Below are 16 crystals that contain nitrogen. Their shear modulus, bulk modulus, mean nearest-neighbour distance and elastic constant C11 were calculated using PET-OMAD-S+D3(BJ) as implemented in UPET 0.3.1.

```
crystal	shear modulus (GPa)	bulk modulus (GPa)	mean nearest-neighbour distance (Å)	C11 (GPa)
Zn2BrN (P3m1)	13.59	58	2.06	140
GaInAsN (P3m1)	30.08	92	2.17	129
Hf3Ge3N8 (P-6)	34.55	130	1.89	162
Al4B3As6N (R3m)	42.30	96	2.09	146
Ga5In3N8 (P3m1)	71.96	162	1.98	262
ZnGeN2 (R3m)	78.40	167	1.86	292
Ga4InN5 (I-4m2)	84.44	176	1.96	317
AlBAsN (R3m)	89.83	155	1.78	305
AlGa2N3 (P3m1)	104.52	193	1.91	364
Y2Al2Ga3N7 (R3m)	115.16	210	2.14	405
ScInN2 (I4_1/amd)	117.39	192	2.21	326
YSc2InN4 (P4mm)	128.32	192	2.21	386
YScAl2N4 (R-3m)	141.95	217	2.14	425
YSc2N3 (P-3m1)	155.84	198	2.27	397
Sc2AlGa2N5 (R3m)	156.09	229	2.12	457
Sc5Al2N7 (R-3m)	160.15	227	2.15	449
```

The shear modulus ranges from 13.59 GPa for Zn2BrN to 160.15 GPa for Sc5Al2N7. The shear modulus generally follows the elastic constant C11: where one is higher, the other is usually higher. One exception is Y2Al2Ga3N7, whose elastic constant C11 of 405 GPa is higher than the 386 GPa of YSc2InN4, whilst its shear modulus, 115.16 GPa, is lower than 128.32 GPa.